**Calculated mean nearest-neighbour distance, density of states near the Fermi level and work function of films with (111) faces**

The following table contains the calculated mean nearest-neighbour distance, density of states near the Fermi level and work function for 10 films with (111) faces. All values were obtained with LDA in GPAW.

```
crystal         crystal structure                     film  mean nearest-neighbour distance (Å)  DOS within 0.2 eV of the Fermi level (states/eV per atom)  work function (eV)
LiCd(111)                   Fd-3m                   11.2 Å                                2.737                                                      0.343                3.22
Li3Sb(111)             Cu3Au type                   11.8 Å                                2.847                                                      0.408                4.10
Al(111)                       fcc                   14.0 Å                                2.818                                                      0.463                4.16
Te(111)                     Pm-3m                    3.6 Å                                2.792                                                      0.786                4.25
Al3Co(111)             Cu3Au type                   10.8 Å                                2.533                                                      0.468                4.45
Al2Au(111)           antifluorite                   13.9 Å                                2.559                                                      0.428                4.45
Ir3Si4Ge2(111)                  –  10 Å, Ge at the surface                                2.423                                                      0.537                4.84
CoSi2(111)               fluorite                   12.2 Å                                2.269                                                      0.510                5.18
IrSi2(111)                      –  10 Å, Si at the surface                                2.415                                                      0.631                5.23
MnPt3(111)             Cu3Au type                    8.9 Å                                2.669                                                      1.114                5.62
```

The density of states near the Fermi level was highest for MnPt3(111) (1.114 states/eV per atom) and lowest for LiCd(111) (0.343 states/eV per atom). The work function tended to be larger where the density of states near the Fermi level was higher, with some exceptions. An exception was Te(111), whose density of states near the Fermi level of 0.786 states/eV per atom exceeded the 0.510 states/eV per atom of CoSi2(111), while its work function of 4.25 eV was smaller than the 5.18 eV of CoSi2(111).